Band gap, minimum optical phonon frequency and volume per atom across crystals of two elements

The table lists band gap, minimum optical phonon frequency and volume per atom for 7 crystals of two elements. All values were calculated with PW91 in Quantum ESPRESSO 7.5.

\begin{tabular}{lrrr}
\hline
crystal & band gap (eV) & min. optical phonon at Γ (cm⁻¹) & volume per atom (Å³) \\
\hline
CdTe (wurtzite) & 0.6 & 27.9 & 36.022 \\
CdSe (wurtzite) & 0.5 & 33.3 & 29.528 \\
TiIn (P4/mmm) & 0.0 & 160.7 & 19.194 \\
PtS (P4\_2/mmc) & 0.4 & 104.4 & 19.047 \\
TiAl (P4/mmm) & 0.0 & 260.1 & 16.238 \\
WSi2 (I4/mmm) & 0.0 & 247.7 & 13.744 \\
TiO2 (P4\_2/mnm) & 1.9 & -80.6 & 10.635 \\
\hline
\end{tabular}

The highest minimum optical phonon frequency belongs to TiAl (260.1 cm⁻¹), and the lowest minimum optical phonon frequency to TiO2 (-80.6 cm⁻¹). Minimum optical phonon frequency and band gap run in opposite directions, as a rule. A higher minimum optical phonon frequency mostly comes with a smaller band gap. With PW91, expect band gaps that are usually too small compared with measurement. The table lists imaginary frequencies as negative numbers. A structure with such a mode is not stable as given.